Calculated ionisation energy and minimum direct gap for films with (100) faces

The table below lists ionisation energy and minimum direct gap for 9 films with (100) faces, all calculated with LDA in Quantum ESPRESSO. The geometries were taken as relaxed with PBEsol, a different method from the one used for these results.

| crystal | crystal structure | film | ionisation energy (eV) | minimum direct gap (eV) |
|---|---|---|---|---|
| SiGeO4(100) | P-42_1m | 8.6 Å | 8.7 | 2.94 |
| Al2O3(100) | C2/m | 22.9 Å | 7.1 | 4.56 |
| Ba2ZrS4(100) | I4/mmm | 12.3 Å | 4.7 | 0.97 |
| Ga2PN(100) | Pmn2_1 | 7.0 Å | 5.8 | 1.86 |
| Al5As3P2(100) | I-4m2 | 7.9 Å | 5.6 | 1.54 |
| Zr3Se2O4(100) | – | 8 Å, Se at the surface | 6.6 | 1.91 |
| ZrHfO4(100) | Pmmn | 7.1 Å | 6.2 | 3.54 |
| GaIn4As4P(100) | I-4m2 | 8.4 Å | 5.1 | 0.78 |
| Al3SbAs2(100) | Imm2 | 8.3 Å | 5.4 | 1.22 |

The ionisation energy is highest for SiGeO4(100), at 8.7 eV, and lowest for Ba2ZrS4(100), at 4.7 eV. Sorting by ionisation energy mostly sorts by minimum direct gap as well: crystals with a higher ionisation energy generally show a larger minimum direct gap. SiGeO4(100) goes against this: its ionisation energy is higher than that of Al2O3(100) (8.7 eV against 7.1 eV), yet its minimum direct gap is smaller (2.94 eV against 4.56 eV).